Point defects in crystals that contain aluminium compared by gap between filled and empty levels and maximum atomic spin moment

The table below lists 10 point defects in crystals that contain aluminium with their gap between filled and empty levels and maximum atomic spin moment, all of them calculated with WC in SIESTA. The starting point is a set of structures relaxed with PBE, a different method from the one behind these results.

```
crystal	crystal structure	defect	gap between filled and empty levels (eV)	max. spin moment of an atom (μB)
Al3InO6	R3	Al vacancy (site 1 of 3), cell of 39 atoms	0.00	0.4
Al2Ga3InN6	P3m1	N interstitial, cell of 37 atoms	0.42	0.6
LaSc2AlO6	R3	Sn-doped, cell of 40 atoms	0.29	0.3
Al4C3	R-3m	C vacancy (6-fold site), cell of 48 atoms	0.26	0.2
MgZnAl4O8	F-43m	H interstitial, cell of 29 atoms	0.83	0.6
ScAlGa2O6	R3	Mg-doped, cell of 40 atoms	0.00	0.1
InAlN2	P3m1	Al vacancy, cell of 35 atoms	0.00	0.6
La2CrAlO6	R-3	Cr vacancy, cell of 39 atoms	0.00	1.9
Al5Sb2P3	R3m	Al-on-Sb antisite (site 2 of 2), cell of 40 atoms	0.00	0.0
LaAlO3	I4/mcm	F interstitial, cell of 41 atoms	1.18	0.4
```

Sorting by gap between filled and empty levels leaves the maximum atomic spin moments scattered, so for this set there is no clear link between them.